### Results for crystals of space group P2/m that contain nitrogen: lattice parameter b and density

We calculated the lattice parameter b and density of 10 crystals of space group P2/m that contain nitrogen with PBEsol, using VASP. The results are collected in the table.

| crystal | b (Å) | density (g/cm³) |
|---|---|---|
| Sc5GaN6 | 3.14 | 4.790 |
| Sc3AlIn2N6 | 3.15 | 5.869 |
| ZrTi2N3 | 3.07 | 6.201 |
| ZrTi2CrN4 | 3.04 | 6.281 |
| YScIn2N4 | 3.33 | 6.884 |
| Ga5InN6 | 3.04 | 7.601 |
| AlIn5N6 | 3.22 | 7.971 |
| Nb7MoN8 | 3.07 | 8.545 |
| VMo3N4 | 2.81 | 8.646 |
| Hf5TiN6 | 3.15 | 12.848 |

No crystal in the table exceeds the density of Hf5TiN6, which is 12.848 g/cm³, and none falls below that of Sc5GaN6, which is 4.790 g/cm³. Sorting the crystals by density does not bring the lattice parameter b into any recognisable order. Averaged over the 3 crystals that contain scandium, the density is 5.848 g/cm³. The remaining crystals give a mean of 8.299 g/cm³. It should be remembered that not all of these crystals need be makeable. The calculations do not decide this, and some exist only on paper.